The elastic constant C33 and density of 6 crystals of three elements were calculated with r2SCAN in the unnamed code and are tabulated below.

```
crystal	C33 (GPa)	density (g/cm³)
Mg2TeSe (R3m)	73	3.545
BaNbS3 (P6_3/mmc)	155	4.570
GaAgTe2 (I-42d)	59	5.853
ZnGeN2 (R3m)	328	5.977
TiNbC2 (I4_1/amd)	610	6.386
TiInN2 (P4/mmm)	295	7.054
```

The density broadly follows the elastic constant C33: crystals whose elastic constant C33 is higher mostly have a higher density. Although the elastic constant C33 of Mg2TeSe is higher than that of GaAgTe2 (73 GPa against 59 GPa), its density is lower (3.545 g/cm³ against 5.853 g/cm³). TiInN2 has the highest density in the table, at 7.054 g/cm³, and Mg2TeSe the lowest, at 3.545 g/cm³.